Calculated density of states near the Fermi level and work function for films with (100) faces

We report the density of states near the Fermi level and work function of 7 films with (100) faces. All values were computed with RPBE in PySCF. Structural relaxation preceded these calculations and used PBE.

| crystal | crystal structure | film | DOS within 0.2 eV of the Fermi level (states/eV per atom) | work function (eV) |
|---|---|---|---|---|
| PtSi(100) | Pnma | 11.3 Å | 0.3 | 4.97 |
| Au3Bi(100) | Pmmn | 9.3 Å | 0.4 | 4.51 |
| TaAl3(100) | I4/mmm | 7.7 Å | 0.5 | 4.29 |
| Ag3Sn(100) | Pmmn | 4.9 Å | 0.5 | 4.20 |
| WSiGe(100) | I4mm | 8.2 Å | 0.6 | 4.71 |
| PdBi2(100) | I4/mmm | 5.0 Å | 0.6 | 3.94 |
| LaIrSi3(100) | I4mm | 4.3 Å | 0.7 | 4.11 |

- Among these crystals, the work function is largest for PtSi(100) (4.97 eV). It is smallest for PdBi2(100) (3.94 eV).
- Crystals with a higher density of states near the Fermi level tend to have a smaller work function. The trend is not strict.
- An exception appears for WSiGe(100) and TaAl3(100). Their densities of states near the Fermi level are 0.6 states/eV per atom and 0.5 states/eV per atom, so the density of states near the Fermi level of WSiGe(100) is higher. Their work functions are 4.71 eV and 4.29 eV, so the work function of WSiGe(100) is larger.
- For the 3 crystals that contain silicon, the work function averages 4.60 eV. For the others, it averages 4.24 eV.